### Computed maximum zone-centre phonon frequency without LO shift and transverse speed of sound across crystals that contain ruthenium

Listed are 16 crystals that contain ruthenium together with their maximum zone-centre phonon frequency without LO shift and transverse speed of sound. The numbers come from calculations with MACE-MPA-0, run in MACE.

```
crystal              max. phonon at Γ, no LO shift (cm⁻¹)  transverse speed of sound (km/s)
BaSrRu2O6 (Amm2)                                    525.9                             3.116
Co5Ru2Si2Ge2 (P3m1)                                 401.0                             2.511
IrRuSi2 (Pmn2_1)                                    422.5                             3.420
Ni2Ir3RuSi3 (P3m1)                                  345.0                             1.809
CoIrRuW (Pmmm)                                      203.1                             3.371
Ni2Ru5Si2Ge2 (P3m1)                                 319.9                             1.924
MnFe2Ni7Ru2 (Pmmm)                                  255.7                             3.413
TaCo3Ru3W (P4mm)                                    225.4                             3.141
ZnRuAs2 (R3m)                                       245.8                             1.095
Ba2ZrRuO6 (Fm-3m)                                   728.0                             3.525
AlIn2RuO6 (R-3)                                     589.3                             3.006
Al8Cu3Ru (C222)                                     343.6                             3.108
Co3Ir2Ru (P3m1)                                     251.1                             3.055
CoNiRu (P3m1)                                       239.8                             3.541
Cu3Ru (P-6m2)                                       223.8                             2.460
CoRuSiGe (Pmn2_1)                                   405.3                             3.281
```

The transverse speed of sound does not appear to depend in any clear way on the maximum zone-centre phonon frequency without LO shift for these crystals. Ni2Ir3RuSi3 and Al8Cu3Ru are almost equal in maximum zone-centre phonon frequency without LO shift, at 345.0 cm⁻¹ and 343.6 cm⁻¹. In transverse speed of sound they are clearly apart, at 1.809 km/s and 3.108 km/s. The maximum zone-centre phonon frequency without LO shift spans a range from 203.1 cm⁻¹ for CoIrRuW up to 728.0 cm⁻¹ for Ba2ZrRuO6, which mark the lowest and highest values in the set. Averaged over the 3 crystals that contain oxygen, the maximum zone-centre phonon frequency without LO shift is 614.4 cm⁻¹, compared with 298.6 cm⁻¹ for the rest.